Listed: densities of states near the Fermi level of 8 crystals of space group P-3m1, computed with r2SCAN in GPAW 26.7.0. Relaxation of the structures was done earlier, with PBE+D3(BJ), a different method. The mean atomic mass is not a calculated result. It follows from the formula.

| crystal | DOS within 0.2 eV of the Fermi level (states/eV per atom) | mean atomic mass (u) |
|---|---|---|
| ReTeSe | 0.75 | 130.93 |
| LiTa2S4 | 0.36 | 71.01 |
| Nb2CS2 | 0.26 | 52.39 |
| HfTeSe | 0.13 | 128.35 |
| HfTiSe4 | 0.11 | 90.37 |
| ZrSnTe4 | 0.29 | 120.06 |
| NbTeSe | 0.94 | 99.83 |
| Ga2SeS2 | 0.29 | 56.51 |

In this table, the mean atomic mass does not follow the density of states near the Fermi level in any clear way. Of all entries, NbTeSe has the highest density of states near the Fermi level (0.94 states/eV per atom) and HfTiSe4 the lowest (0.11 states/eV per atom). The mean density of states near the Fermi level is 0.53 states/eV per atom for the 4 crystals that contain tellurium and 0.26 states/eV per atom for all others.